Using SevenNet-l3i5 in SevenNet, we calculated the maximum shift of a host atom and outward shift of the neighbours of 7 point defects in crystals that contain platinum, and the results are collected in the table below.

| crystal | crystal structure | defect | max. shift of a host atom (Å) | mean outward shift of neighbours (Å) |
|---|---|---|---|---|
| Li2PtOsO6 | R-3 | Pt vacancy, cell of 39 atoms | 1.2 | 0.15 |
| Rb2PtS2 | Immm | S-on-Pt antisite, cell of 35 atoms | 0.1 | 0.10 |
| Nb2PtIrMo4 | Pm | Mo-on-Nb antisite (site 2 of 2), cell of 32 atoms | 0.1 | -0.01 |
| Al2NiCuPt | P3m1 | Al vacancy (next to 3 Al, 3 Cu, 2 Ni and 3 Pt), cell of 29 atoms | 0.1 | -0.01 |
| Au2PdPt | P2/m | Pt-on-Au antisite (next to 6 Au, 4 Pd and 2 Pt), cell of 32 atoms | 0.0 | -0.02 |
| LiZn3CdPt3 | P-4m2 | Zn vacancy (next to 2 Cd, 2 Li, 6 Pt and 2 Zn), cell of 31 atoms | 0.3 | -0.06 |
| Fe2PdPt | I4/mmm | Pd vacancy, cell of 31 atoms | 0.2 | -0.13 |

Plotting the outward shift of the neighbours against the maximum shift of a host atom for these crystals would give a scatter with no clear trend. The Pt vacancy in Li2PtOsO6 has the largest outward shift of the neighbours in the table, 0.15 Å, and the Pd vacancy in Fe2PdPt the smallest outward shift of the neighbours, -0.13 Å.